## Computed Poisson's ratio and mean nearest-neighbour distance for crystals of three elements

Values for Poisson's ratio and mean nearest-neighbour distance of 12 crystals of three elements come from MACE-MPA-0 calculations run in MACE. The mean atomic mass column is taken from the formula, not calculated.

| crystal | structure | Poisson's ratio | mean atomic mass (u) | mean nearest-neighbour distance (Å) |
|---|---|---|---|---|
| VAlCo2 | P4/mmm | 0.379 | 48.9 | 2.4867 |
| Zn4CuO5 | R3m | 0.379 | 40.5 | 1.9941 |
| Ni2AgSn | Pmm2 | 0.373 | 86.0 | 2.6804 |
| Ni6BAs2 | P-62m | 0.362 | 57.0 | 2.2345 |
| Ta2NbSb | Ama2 | 0.344 | 144.1 | 2.7230 |
| InCuPt2 | P4/mmm | 0.338 | 142.1 | 2.7895 |
| YCo4Ni | Cmmm | 0.313 | 63.9 | 2.4764 |
| Sc3AlN4 | P-6m2 | 0.310 | 27.2 | 2.1006 |
| LaBiO4 | C2/c | 0.308 | 68.6 | 2.1667 |
| Co8PdRu | P2/c | 0.282 | 67.9 | 2.4690 |
| WTeO6 | P4/mmm | 0.228 | 50.9 | 1.9187 |
| Zr2PC | P4/mmm | 0.221 | 56.4 | 2.5125 |

VAlCo2 and Zr2PC have nearly the same mean nearest-neighbour distance (2.4867 Å, 2.5125 Å) but clearly different Poisson's ratio: 0.379 vs 0.221. The mean nearest-neighbour distance says little about the Poisson's ratio here.